**Computed work function and density of states near the Fermi level of selected films with (100) faces**

Below are the work function and density of states near the Fermi level of 12 films with (100) faces, each obtained from an HSE06 calculation in the unnamed code. The crystal structures were relaxed beforehand with r2SCAN.

```
crystal          crystal structure    film  work function (eV)  DOS within 0.2 eV of the Fermi level (states/eV per atom)
RuB2(100)                     Pmmn  10.0 Å                5.03                                                       0.18
Ni2PtRu3(100)                 Pmma   7.4 Å                5.02                                                       0.85
Nb8Sn(100)                  I4/mmm   9.8 Å                3.81                                                       0.84
Ca2CuCl2O2(100)             I4/mmm   7.6 Å                5.33                                                       0.21
YPd2Ge2(100)                I4/mmm   8.4 Å                4.29                                                       0.46
Hf2TiN3(100)                P2_1/m  10.8 Å                3.96                                                       0.28
Al4CoNiRu2(100)             I4/mmm   4.2 Å                4.79                                                       0.54
BaPtSi3(100)                  I4mm  11.0 Å                3.58                                                       0.36
ThOsSi3(100)                  I4mm  10.5 Å                4.18                                                       0.29
ThPt2B2C(100)               I4/mmm   7.6 Å                4.47                                                       0.50
Ta6Nb(100)                    C2/m  10.3 Å                4.16                                                       0.98
ThAu2Si2(100)               I4/mmm   6.5 Å                4.44                                                       0.40
```

Sorting by the density of states near the Fermi level gives no recognizable order in the work function.